**Elastic constant C33, elastic constant C11, mean nearest-neighbour distance and elastic constant C13, calculated for crystals of space group P-3m1**

This table holds calculated elastic constant C33, elastic constant C11, mean nearest-neighbour distance and elastic constant C13 for 16 crystals of space group P-3m1. The method was SevenNet-l3i5, and the program was SevenNet 0.13.0.

\begin{tabular}{lrrrr}
\hline
crystal & C33 (GPa) & C11 (GPa) & mean nearest-neighbour distance (Å) & C13 (GPa) \\
\hline
ZrWN2 & 544.78 & 471 & 2.2562 & 220.04 \\
ScGa3Cu4O8 & 446.92 & 201 & 1.9045 & 109.70 \\
Hf2TaC2N & 439.28 & 443 & 2.2667 & 183.30 \\
Zr5TiN6 & 379.12 & 399 & 2.2707 & 179.54 \\
Co2Ir & 369.09 & 480 & 2.4970 & 149.33 \\
MgCu2SiO4 & 356.00 & 209 & 1.8802 & 122.54 \\
Sr2TiGeO6 & 290.50 & 135 & 2.0882 & 12.94 \\
Ta3Mo3Si2C4 & 230.70 & 292 & 2.2491 & 171.37 \\
Ag8OF3 & 184.16 & 95 & 2.4264 & 76.10 \\
Pt2Si3 & 150.55 & 162 & 2.4846 & 116.71 \\
CuAu2Ge3 & 143.98 & 88 & 2.6115 & 72.21 \\
Cu3AuSn4 & 110.82 & 91 & 2.6500 & 58.47 \\
LaAl2Ga2 & 86.82 & 97 & 2.7180 & 57.74 \\
In2AuSb3 & 45.04 & 39 & 2.9302 & 32.33 \\
RbAgBr2 & 38.88 & 26 & 3.1068 & 16.50 \\
ScGa2InSe6 & 27.58 & 59 & 2.5890 & 10.39 \\
\hline
\end{tabular}

Of all entries, RbAgBr2 has the largest mean nearest-neighbour distance (3.1068 Å) and MgCu2SiO4 the smallest (1.8802 Å). Mean nearest-neighbour distance and elastic constant C33 tend to move in opposite directions in this table. An exception is ZrWN2. Its mean nearest-neighbour distance, 2.2562 Å, is larger than that of MgCu2SiO4, 1.8802 Å, but its elastic constant C33, 544.78 GPa, is higher than the 356.00 GPa of MgCu2SiO4. Elastic constant C33 values of 439.28 GPa for Hf2TaC2N and 290.50 GPa for Sr2TiGeO6 give another exception: the elastic constant C33 of Hf2TaC2N is higher, although its mean nearest-neighbour distance is larger (2.2667 Å against 2.0882 Å). The mean nearest-neighbour distance hardly separates Hf2TaC2N (2.2667 Å) from Ta3Mo3Si2C4 (2.2491 Å). Their elastic constants C33, 439.28 GPa and 230.70 GPa, are clearly apart.

Whether every crystal here can actually be made is not shown by calculations of this kind. Some exist only on paper.